# Results for minimum direct gap, electron affinity and ionisation energy of films that contain indium

For 17 films that contain indium, the minimum direct gap, electron affinity and ionisation energy were calculated with PBE+D3(BJ) using GPAW 26.7.0, and the values are given below. Prior to these calculations, all structures were relaxed with PBEsol.

```
crystal           crystal structure    film  minimum direct gap (eV)  electron affinity (eV)  ionisation energy (eV)
In2SbAs(11-20)                  R3m   8.9 Å                     0.84                   3.756                   4.591
AlIn4Sb3As2(010)                 Cm   6.7 Å                     0.62                   4.390                   4.649
AgInTe2(11-20)                  R3m   9.2 Å                     0.67                   4.255                   4.927
In2CuAgS4(100)                  I-4   8.4 Å                     0.81                   4.154                   4.936
InCuSe2(110)                  I-42d   8.2 Å                     0.68                   4.313                   4.994
AlInAsP(11-20)                  R3m  12.2 Å                     1.38                   3.962                   5.015
GaInAsN(11-20)                 P3m1   5.6 Å                     0.79                   4.546                   5.054
In2Te5(100)                    I4/m  12.0 Å                     0.99                   4.150                   5.083
GaIn2AsN2(11-20)               P3m1   3.6 Å                     1.65                   3.543                   5.139
GaInP2(11-20)                   R3m   6.0 Å                     0.70                   4.708                   5.244
GaIn2P3(100)                  I-4m2   4.0 Å                     1.54                   3.796                   5.331
AlGaInP3(010)                  Imm2   9.9 Å                     1.41                   4.395                   5.332
GaInN2(11-20)                  P3m1   8.4 Å                     0.79                   4.601                   5.393
LiInTe2(11-20)                 P3m1   6.8 Å                     1.34                   4.139                   5.412
Al2InAsP2(100)                 Imm2   8.0 Å                     1.59                   4.127                   5.431
AlInP2(11-20)                   R3m   4.0 Å                     2.19                   3.549                   5.620
GaInO3(100)                    C2/m  19.1 Å                     1.74                   5.014                   6.709
```

Crystals with a larger minimum direct gap tend to have a higher ionisation energy as well. One exception is given by AlInAsP(11-20), whose minimum direct gap (1.38 eV) is larger than that of GaInN2(11-20) (0.79 eV) while its ionisation energy (5.015 eV) is lower than that of GaInN2(11-20) (5.393 eV). For AlInP2(11-20) a minimum direct gap of 2.19 eV was obtained, the largest in the set, and for AlIn4Sb3As2(010) one of 0.62 eV, the smallest.